### Calculated elastic constant C12, Young's modulus, transverse speed of sound and lattice parameter a of crystals of space group Pa-3

Here we give the elastic constant C12, Young's modulus, transverse speed of sound and lattice parameter a of 8 crystals of space group Pa-3. The values come from PBE calculations in the unnamed code.

```
crystal,C12 (GPa),Young's modulus (GPa),transverse speed of sound (km/s),a (Å)
OsS2,66.4,337.2,3.866,5.66
FeS2,35.8,317.6,5.199,5.40
PdSe2,77.3,48.4,1.554,6.27
PtTe2,71.8,81.3,1.734,6.69
MoTe2,45.0,103.7,2.308,6.76
RuS2,58.4,296.9,4.481,5.65
MnTe2,25.2,62.6,1.885,6.68
RuTe2,47.5,188.0,2.961,6.46
```

MoTe2 has the largest lattice parameter a in the table, 6.76 Å. FeS2 has the smallest, 5.40 Å. As a rule, the transverse speed of sound is lower where the lattice parameter a is larger. The rule does not always hold.

PdSe2 and MoTe2 are a counterexample. With 6.76 Å against 6.27 Å, MoTe2 has the larger lattice parameter a. But its transverse speed of sound is higher: 2.308 km/s, against 1.554 km/s for PdSe2. The lattice parameter a averages 5.57 Å over the 3 crystals that contain sulfur. Over the other crystals it averages 6.57 Å.